## Calculated elastic constant C13, Poisson's ratio and mean nearest-neighbour distance of crystals that contain yttrium

Listed below are 11 crystals that contain yttrium with their elastic constant C13, Poisson's ratio and mean nearest-neighbour distance. The values were calculated in UPET at the PET-OMat-S level.

| crystal | structure | C13 (GPa) | Poisson's ratio | mean nearest-neighbour distance (Å) |
|---|---|---|---|---|
| Y2ZnP2Br2 | R3m | 18.76 | 0.35 | 2.575 |
| Y2MgP2Br2 | R3m | 19.93 | 0.34 | 2.636 |
| Y2Ga8Cu | P4/mmm | 43.84 | 0.28 | 2.789 |
| Y2O3 | P-4m2 | 50.60 | 0.28 | 2.274 |
| Y2Pd2SiTe | R3m | 52.76 | 0.31 | 2.728 |
| Y2GaAg | P4/mmm | 56.18 | 0.33 | 3.113 |
| Y4InN5 | R-3m | 76.05 | 0.24 | 2.427 |
| YScN2 | P-3m1 | 77.17 | 0.20 | 2.351 |
| YSc3GaN5 | R3m | 83.52 | 0.29 | 2.262 |
| YSc4N5 | I4/mmm | 93.47 | 0.19 | 2.232 |
| YGaN2 | P-4m2 | 97.98 | 0.37 | 2.091 |

Of the crystals in the table, Y2GaAg had the largest mean nearest-neighbour distance, at 3.113 Å, and YGaN2 the smallest, at 2.091 Å. Where the elastic constant C13 was higher, the mean nearest-neighbour distance was usually smaller.

One counterexample was Y2GaAg, whose elastic constant C13 of 56.18 GPa was higher than that of Y2ZnP2Br2, at 18.76 GPa. Its mean nearest-neighbour distance, 3.113 Å, was nevertheless larger than the 2.575 Å found for Y2ZnP2Br2. In the comparison of Y4InN5 with Y2O3, the tendency was broken as well. The elastic constant C13 of Y4InN5 was higher than that of Y2O3 (76.05 GPa against 50.60 GPa), but its mean nearest-neighbour distance was larger (2.427 Å against 2.274 Å).